## Films with (11-20) faces: ionisation energy and band gap

The following table gives ionisation energy and band gap for 9 films with (11-20) faces. Each value is a calculated one. The method is BLYP, and the program is SIESTA.

| crystal | crystal structure | film | ionisation energy (eV) | band gap (eV) |
|---|---|---|---|---|
| Li4CdP2(11-20) | R-3m | 6.6 Å | 3.6 | 0.940 |
| HgCdTe2(11-20) | – | 9 Å, Te at the surface | 4.7 | 0.915 |
| Al2PN(11-20) | P3m1 | 5.2 Å | 5.0 | 1.361 |
| CdHgTeSe(11-20) | – | 9 Å, Se at the surface | 5.1 | 0.771 |
| CdHgTeS(11-20) | – | 9 Å, S at the surface | 5.1 | 0.690 |
| Cd2TeS(11-20) | – | 8 Å, Te at the surface | 5.3 | 1.829 |
| Cd2SeS(11-20) | – | 8 Å, Se at the surface | 5.7 | 1.801 |
| CdS(11-20) | – | 8 Å, S at the surface | 5.7 | 1.874 |
| WO3(11-20) | P6/mmm | 8.6 Å | 6.6 | 0.584 |

The lowest ionisation energy belongs to Li4CdP2(11-20) (3.6 eV). The highest belongs to WO3(11-20) (6.6 eV). Knowing the band gap of a crystal here says little about its ionisation energy.